The Young's modulus, maximum zone-centre phonon frequency without LO shift, Debye temperature and Fermi velocity in this table were calculated for 9 crystals of space group F-43m with PBEsol. The calculations were run in VASP.

| crystal | Young's modulus (GPa) | max. phonon at Γ, no LO shift (cm⁻¹) | elastic Debye temperature (K) | mean Fermi velocity (×10⁵ m/s) |
|---|---|---|---|---|
| LiMgPtSn | 118 | 345.9 | 299.37 | 9.7 |
| LuYCuOs | 133 | 184.3 | 263.19 | 5.8 |
| LuYZnOs | 117 | 185.8 | 247.65 | 5.3 |
| Li2GaRh | 103 | 443.6 | 362.72 | 7.8 |
| MgZrGaRu | 112 | 282.6 | 315.58 | 4.4 |
| TaIrWMo | 246 | 216.7 | 306.05 | 3.6 |
| KMg2Ga | 22 | 191.5 | 202.88 | 6.0 |
| Na2AgSn | 42 | 193.5 | 210.25 | 7.1 |
| TiInFeCo | 243 | 250.5 | 462.80 | 2.2 |

Among these crystals, Li2GaRh has the highest maximum zone-centre phonon frequency without LO shift, at 443.6 cm⁻¹, and LuYCuOs the lowest, at 184.3 cm⁻¹. In general, the maximum zone-centre phonon frequency without LO shift tends to be higher where the Debye temperature is higher, though not in every case.

LuYCuOs goes against this trend. Its Debye temperature is higher than that of KMg2Ga, 263.19 K against 202.88 K. Yet its maximum zone-centre phonon frequency without LO shift is lower, 184.3 cm⁻¹ against 191.5 cm⁻¹. Averaged over the 3 crystals that contain gallium, the maximum zone-centre phonon frequency without LO shift is 305.9 cm⁻¹, compared with 229.4 cm⁻¹ for the rest.